### Crystals of space group P6_3mc that contain carbon: calculated formation energy and lattice parameter a

We calculated the formation energy and lattice parameter a of 18 crystals of space group P6_3mc that contain carbon with r2SCAN, using the unnamed code, and the results are collected in the following table.

```
crystal     formation energy (eV/atom)  a (Å)
TiAlMoC                        -0.5914   3.02
VSiC2                          -0.0214   3.11
NbSiC2                          0.0328   3.22
YGaCO                          -1.5492   3.47
Zr2Mo2SiC3                     -0.5435   3.21
NbC                            -0.1571   3.43
CrAlMoC                        -0.1345   2.92
WSiC2                           0.2424   3.10
TaAlMoC                        -0.4020   3.06
ScAuC                           0.0169   3.78
NbAlWC                         -0.3320   3.05
YInCO                          -1.3499   3.60
CuSeCN                          0.2288   4.02
CuCSN                           0.0972   3.79
TiRuWC                         -0.3852   2.95
ZrTaAlC                        -0.7104   3.18
TaCrAlC                        -0.2942   2.98
ErNbInC                        -0.6576   3.32
```

- The formation energy ranges from -1.5492 eV/atom for YGaCO to 0.2424 eV/atom for WSiC2.
- The lattice parameter a and the formation energy appear to be unrelated in this table.
- For YGaCO and NbC, the lattice parameter a is almost equal (3.47 Å and 3.43 Å), but the formation energy is -1.5492 eV/atom and -0.1571 eV/atom, respectively.